### Calculated maximum atomic spin moment and formation energy for crystals of space group Ibam

The values of maximum atomic spin moment and formation energy shown here for 18 crystals of space group Ibam come from PBE+U calculations carried out in VASP. The mean atomic mass was worked out from the formula of each crystal, not from the calculations.

| crystal | mean atomic mass (u) | max. spin moment of an atom (μB) | formation energy (eV/atom) |
|---|---|---|---|
| Rb2Na3VO4 | 35.48 | 1.84 | −1.700 |
| Zr2VF11 | 31.60 | 1.89 | −3.761 |
| Rb2Li3CrO4 | 30.77 | 2.83 | −1.920 |
| Tl2FeO2 | 99.32 | 3.71 | −0.981 |
| K2FeAg3O4 | 52.16 | 4.12 | −0.910 |
| Rb2Na3FeO4 | 35.97 | 4.13 | −1.554 |
| Cs2MnCu3O4 | 57.54 | 4.48 | −1.052 |
| Eu2Mn2CoSi5 | 61.32 | 6.65 | −0.367 |
| Eu2Co3Ge5 | 84.39 | 6.67 | −0.402 |
| Eu2CrC4 | 57.71 | 6.67 | 0.113 |
| Eu2Ga5Ru3 | 95.57 | 6.69 | −0.324 |
| Eu2Cu3As4 | 88.25 | 6.71 | −0.576 |
| EuIn6Ni7 | 89.41 | 6.73 | −0.201 |
| Eu2Hg2RhGe5 | 117.12 | 6.74 | −0.346 |
| Eu2PbBi2 | 185.82 | 6.76 | −0.532 |
| Gd2V2Cr2P5 | 61.39 | 6.91 | −0.675 |
| Gd2Ru3Ge5 | 98.09 | 6.91 | −0.606 |
| Gd2Co3Sn5 | 108.48 | 6.93 | −0.335 |

The maximum atomic spin moment ranges from 1.84 μB for Rb2Na3VO4 up to 6.93 μB for Gd2Co3Sn5. The mean atomic mass and the maximum atomic spin moment go roughly together in this table, in that a higher mean atomic mass usually comes with a larger maximum atomic spin moment.

One exception is Tl2FeO2 against Gd2V2Cr2P5: Tl2FeO2 has the higher mean atomic mass (99.32 u against 61.39 u), yet its maximum atomic spin moment is smaller, at 3.71 μB compared with 6.91 μB. The mean atomic mass of Rb2Na3VO4 and of Rb2Na3FeO4 is nearly identical, at 35.48 u and 35.97 u, yet the maximum atomic spin moment is 1.84 μB for Rb2Na3VO4 and 4.13 μB for Rb2Na3FeO4.